## Calculated mean nearest-neighbour distance, density and minimum direct gap for crystals of three elements

The mean nearest-neighbour distance, density and minimum direct gap given here for 15 crystals of three elements were obtained by calculation, using vdW-DF3-opt2 as implemented in Quantum ESPRESSO 7.5. The mean atomic mass needs no calculation. It is given by the formula of each crystal.

```json
[
  {"crystal": "InAlSb2 (Pmn2_1)", "mean atomic mass (u)": 96.33, "mean nearest-neighbour distance (Å)": 2.72, "density (g/cm³)": 4.9, "minimum direct gap (eV)": 0.25},
  {"crystal": "HfSiC2 (Pmc2_1)", "mean atomic mass (u)": 57.65, "mean nearest-neighbour distance (Å)": 1.95, "density (g/cm³)": 7.5, "minimum direct gap (eV)": 0.44},
  {"crystal": "AgGaS2 (I-42d)", "mean atomic mass (u)": 60.43, "mean nearest-neighbour distance (Å)": 2.36, "density (g/cm³)": 4.7, "minimum direct gap (eV)": 0.84},
  {"crystal": "ZnMoO4 (I4_1/a)", "mean atomic mass (u)": 37.55, "mean nearest-neighbour distance (Å)": 1.84, "density (g/cm³)": 5.6, "minimum direct gap (eV)": 1.75},
  {"crystal": "SrCu2O2 (I4_1/amd)", "mean atomic mass (u)": 49.34, "mean nearest-neighbour distance (Å)": 1.96, "density (g/cm³)": 5.7, "minimum direct gap (eV)": 1.83},
  {"crystal": "KNbO3 (cubic perovskite)", "mean atomic mass (u)": 36.00, "mean nearest-neighbour distance (Å)": 2.17, "density (g/cm³)": 4.7, "minimum direct gap (eV)": 2.20},
  {"crystal": "MgMoO4 (I4_1/a)", "mean atomic mass (u)": 30.71, "mean nearest-neighbour distance (Å)": 1.86, "density (g/cm³)": 4.7, "minimum direct gap (eV)": 2.31},
  {"crystal": "NaGaS2 (I-42d)", "mean atomic mass (u)": 39.21, "mean nearest-neighbour distance (Å)": 2.41, "density (g/cm³)": 2.9, "minimum direct gap (eV)": 2.44},
  {"crystal": "NaNbO3 (P4mm)", "mean atomic mass (u)": 32.78, "mean nearest-neighbour distance (Å)": 2.04, "density (g/cm³)": 4.3, "minimum direct gap (eV)": 2.57},
  {"crystal": "Zn2BeS3 (Imm2)", "mean atomic mass (u)": 39.33, "mean nearest-neighbour distance (Å)": 2.18, "density (g/cm³)": 3.7, "minimum direct gap (eV)": 2.79},
  {"crystal": "ZrSi5N8 (I-4)", "mean atomic mass (u)": 24.55, "mean nearest-neighbour distance (Å)": 1.77, "density (g/cm³)": 3.8, "minimum direct gap (eV)": 3.36},
  {"crystal": "HfSi5N8 (I-4)", "mean atomic mass (u)": 30.78, "mean nearest-neighbour distance (Å)": 1.76, "density (g/cm³)": 4.8, "minimum direct gap (eV)": 3.41},
  {"crystal": "NaIO3 (P6_3)", "mean atomic mass (u)": 39.58, "mean nearest-neighbour distance (Å)": 1.95, "density (g/cm³)": 4.1, "minimum direct gap (eV)": 3.62},
  {"crystal": "Si5GeN8 (I-4)", "mean atomic mass (u)": 23.22, "mean nearest-neighbour distance (Å)": 1.76, "density (g/cm³)": 3.9, "minimum direct gap (eV)": 3.63},
  {"crystal": "CdH6C2 (P2_1/c)", "mean atomic mass (u)": 15.83, "mean nearest-neighbour distance (Å)": 1.22, "density (g/cm³)": 2.5, "minimum direct gap (eV)": 3.77}
]
```

As a general tendency, the mean atomic mass is lower where the minimum direct gap is larger. NaIO3 and MgMoO4 go against this tendency. The minimum direct gap of NaIO3 (3.62 eV) is larger than that of MgMoO4 (2.31 eV), yet its mean atomic mass (39.58 u) is higher than the mean atomic mass of MgMoO4 (30.71 u). The minimum direct gap ranges from 0.25 eV for InAlSb2 to 3.77 eV for CdH6C2.